Each of the 10 phosphorus vacancies in crystals that contain phosphorus in the table was calculated with PET-OMat-S in UPET, and the columns give the defect formation energy, outward shift of the neighbours and maximum shift of a host atom that came out.

| crystal | crystal structure | defect | defect formation energy (eV) | mean outward shift of neighbours (Å) | max. shift of a host atom (Å) |
|---|---|---|---|---|---|
| Ga3In3Sb4P2 | C222 | P vacancy (site 1 of 2), cell of 23 atoms | 1.63 | 0.13 | 0.726 |
| GaIn2P3 | Imm2 | P vacancy (next to 2 Ga and 2 In), cell of 29 atoms | 2.43 | 0.00 | 0.409 |
| Al3InP4 | P-43m | P vacancy, cell of 31 atoms | 3.16 | -0.05 | 0.655 |
| Al6InAs2P5 | Imm2 | P vacancy (site 1 of 5), cell of 27 atoms | 3.84 | -0.08 | 0.631 |
| Al4AsP3 | P-4m2 | P vacancy (site 2 of 2), +1.5% biaxial strain in the (001) plane, cell of 31 atoms | 3.88 | -0.09 | 0.129 |
| AlP | Imm2 | P vacancy, −1% biaxial strain in the (110) plane, cell of 31 atoms | 2.44 | -0.13 | 0.216 |
| SrCd2SbP | P3m1 | P vacancy, cell of 29 atoms | 1.67 | -0.13 | 0.589 |
| Ga3InAsP3 | P3m1 | P vacancy (next to 1 Ga and 3 In), cell of 31 atoms | 1.84 | -0.14 | 0.277 |
| BaZn2P2 | I4/mmm | P vacancy, cell of 24 atoms | 1.91 | -0.16 | 0.157 |
| WMoAsP3 | Cm | P vacancy (next to 1 P), cell of 35 atoms | 2.38 | -0.18 | 0.203 |

A larger maximum shift of a host atom is usually found in the crystals with a larger outward shift of the neighbours, although not in every case. Compare the P vacancy in Al4AsP3 with the P vacancy in Ga3InAsP3. Although the P vacancy in Al4AsP3 has a larger outward shift of the neighbours (-0.09 Å versus -0.14 Å), its maximum shift of a host atom is smaller (0.129 Å versus 0.277 Å). Among these crystals, the P vacancy in Al4AsP3 has the smallest maximum shift of a host atom, 0.129 Å, while the P vacancy in Ga3In3Sb4P2 has the largest maximum shift of a host atom, 0.726 Å.